The table lists density and volume per atom for 15 crystals of space group P4/mmm, calculated with PBE in VASP 6.6.1. Atomic masses were taken from the formulas. They are not calculation output.

| crystal | mean atomic mass (u) | density (g/cm³) | volume per atom (Å³) |
|---|---|---|---|
| Tl2Re | 198.3 | 13.7 | 24.11 |
| CaOsH | 77.1 | 8.2 | 15.65 |
| ScTa2N3 | 74.8 | 11.9 | 10.48 |
| HoMoN2 | 72.2 | 9.4 | 12.77 |
| MgGeSe2 | 63.7 | 4.9 | 21.79 |
| Zr2SF | 58.4 | 6.2 | 15.76 |
| GaInSeS4 | 56.0 | 4.4 | 20.96 |
| Na2Nb2O | 49.6 | 4.3 | 19.05 |
| CaSc | 42.5 | 2.2 | 31.90 |
| GaS5 | 38.3 | 2.2 | 28.87 |
| AlGaN | 36.9 | 3.3 | 18.41 |
| MgZnO4 | 25.6 | 4.1 | 10.42 |
| Mg3ZnO4 | 25.3 | 4.3 | 9.73 |
| LiAl4O | 21.8 | 1.2 | 29.48 |
| NaCuH3 | 17.9 | 3.4 | 8.64 |

As a rule, the density is higher in crystals whose mean atomic mass is higher. An exception: CaSc has a higher mean atomic mass than Mg3ZnO4 (42.5 u, 25.3 u), while its density of 2.2 g/cm³ is lower than the 4.3 g/cm³ of Mg3ZnO4. The volume per atom of CaSc is 31.90 Å³, compared with 9.73 Å³ for Mg3ZnO4. This is why CaSc ends up less dense although its atoms are heavier. Density is mean atomic mass over volume per atom. Likewise, GaS5 does not follow the tendency when set against NaCuH3. Its mean atomic mass is higher (38.3 u compared with 17.9 u), and still its density is lower (2.2 g/cm³ compared with 3.4 g/cm³). Why GaS5 is less dense than NaCuH3 even with heavier atoms: each atom of GaS5 has 28.87 Å³, each atom of NaCuH3 only 8.64 Å³. As density is mean atomic mass over volume per atom, that accounts for it. At the top of the density range is Tl2Re with 13.7 g/cm³. At the bottom is LiAl4O with 1.2 g/cm³. For the 3 crystals that contain nitrogen, the mean density comes to 8.2 g/cm³. The other crystals give 4.9 g/cm³.